**Comparing density of states near the Fermi level, density and mean nearest-neighbour distance in crystals that contain lanthanum**

We calculated the density of states near the Fermi level, density and mean nearest-neighbour distance of 11 crystals that contain lanthanum with PBEsol, using VASP 6.6.1. The results are shown in the table below. The mean atomic mass in the table comes from the formula of each crystal, not from the calculations.

```
crystal,DOS within 0.2 eV of the Fermi level (states/eV per atom),density (g/cm³),mean nearest-neighbour distance (Å),mean atomic mass (u)
KLaTiNbO6 (F-43m),0.209,5.604,2.128,41
CaLaCd2 (Heusler),0.713,6.018,3.308,101
La2Y2O (P4/mmm),1.160,6.362,2.645,94
La3In (P6_3/mmc),1.314,7.163,3.323,133
LaGa5Co (P4/mmm),0.348,7.196,2.634,78
La2NiBiO6 (P4/mmm),0.236,7.792,2.120,64
LaPd (Cmcm),0.749,8.304,3.004,123
LaInRh2Pb (I4mm),0.587,9.936,2.770,133
LaSmNi2Rh2 (Imm2),2.138,10.229,2.706,102
LaPt3B (P6/mmm),0.474,14.882,2.411,147
LaScIr4 (F-43m),0.623,14.981,2.799,159
```

The crystal with the largest mean nearest-neighbour distance is La3In (3.323 Å), and the one with the smallest mean nearest-neighbour distance is La2NiBiO6 (2.120 Å). Comparing any two crystals in the table, the one with the higher density of states near the Fermi level will usually have the larger mean nearest-neighbour distance too. This is a general pattern rather than a rule without exceptions. We can see an exception when we compare LaSmNi2Rh2 with CaLaCd2. LaSmNi2Rh2 has the higher density of states near the Fermi level (2.138 states/eV per atom against 0.713 states/eV per atom), and yet its mean nearest-neighbour distance of 2.706 Å is smaller than the 3.308 Å of CaLaCd2. It is worth keeping in mind that these calculations do not show whether every crystal here can be made. Some are known only on paper.